## Lattice parameter a, formation energy and density of states near the Fermi level of selected crystals of space group Pmm2 that contain oxygen

Calculation setup: PBEsol, code GPAW 26.7.0. The table gives lattice parameter a, formation energy and density of states near the Fermi level for 8 crystals of space group Pmm2 that contain oxygen.

| crystal | a (Å) | formation energy (eV/atom) | DOS within 0.2 eV of the Fermi level (states/eV per atom) |
|---|---|---|---|
| ZrNbPb2O6 | 4.101 | -2.278 | 0.281 |
| ZrNbGe2O6 | 3.954 | -2.110 | 0.217 |
| Ba2VFeO6 | 3.878 | -2.397 | 0.281 |
| InCuTeO | 3.795 | -0.422 | 0.308 |
| CsTiSeO | 3.551 | -1.537 | 0.501 |
| RbTiSeO | 3.525 | -1.536 | 0.501 |
| KTiSeO | 3.494 | -1.562 | 0.531 |
| TiTlSeO | 3.360 | -1.291 | 0.557 |

As density of states near the Fermi level goes up, lattice parameter a mostly goes down: entries with a higher density of states near the Fermi level usually show a smaller lattice parameter a. The tendency breaks for ZrNbPb2O6 and ZrNbGe2O6. Although the density of states near the Fermi level of ZrNbPb2O6 (0.281 states/eV per atom) is higher than that of ZrNbGe2O6 (0.217 states/eV per atom), the lattice parameter a of ZrNbPb2O6 (4.101 Å) is larger than that of ZrNbGe2O6 (3.954 Å). Density of states near the Fermi level ranges from 0.217 states/eV per atom for ZrNbGe2O6 to 0.557 states/eV per atom for TiTlSeO. Mean density of states near the Fermi level: 0.522 states/eV per atom for the 4 crystals that contain selenium, 0.272 states/eV per atom for the remaining ones.